## Crystals that contain platinum: c/a ratio, shortest interatomic distance and density

The table lists c/a ratio, shortest interatomic distance and density for 10 crystals that contain platinum. All values were calculated with PBEsol in the unnamed code.

<table>
<tr><th>crystal</th><th>c/a</th><th>shortest distance (Å)</th><th>density (g/cm³)</th></tr>
<tr><td>PtS (P4_2/mmc)</td><td>1.746</td><td>2.31</td><td>10.30</td></tr>
<tr><td>PtSe2 (2H-MoS2 type)</td><td>3.064</td><td>2.54</td><td>10.26</td></tr>
<tr><td>ZrPt3 (P6_3/mmc)</td><td>1.633</td><td>2.77</td><td>17.58</td></tr>
<tr><td>AlPt3 (P4/mbm)</td><td>1.440</td><td>2.55</td><td>17.46</td></tr>
<tr><td>CoPt (P4/mmm)</td><td>1.377</td><td>2.62</td><td>16.29</td></tr>
<tr><td>TiPt3 (P6_3/mmc)</td><td>1.629</td><td>2.75</td><td>17.73</td></tr>
<tr><td>PtS2 (CdI2 type)</td><td>1.232</td><td>2.37</td><td>8.95</td></tr>
<tr><td>Al3Pt2 (P-3m1)</td><td>1.233</td><td>2.50</td><td>9.86</td></tr>
<tr><td>LaPt3Si (P4mm)</td><td>1.335</td><td>2.31</td><td>13.66</td></tr>
<tr><td>PtSe2 (CdI2 type)</td><td>1.238</td><td>2.50</td><td>10.46</td></tr>
</table>

Sorting by shortest interatomic distance roughly sorts by density too. The crystals with a larger shortest interatomic distance mostly show a higher density. Compare PtSe2 (2H-MoS2 type) with LaPt3Si. The shortest interatomic distance of PtSe2 (2H-MoS2 type) is larger, at 2.54 Å against 2.31 Å. The density of PtSe2 (2H-MoS2 type) is lower, at 10.26 g/cm³ against 13.66 g/cm³. This breaks the trend.

Compare PtSe2 (2H-MoS2 type) and AlPt3. Their shortest interatomic distances are 2.54 Å and 2.55 Å, nearly equal. Their densities are 10.26 g/cm³ and 17.46 g/cm³, clearly apart. At the top of the density range is TiPt3, with 17.73 g/cm³. At the bottom is PtS2, with 8.95 g/cm³.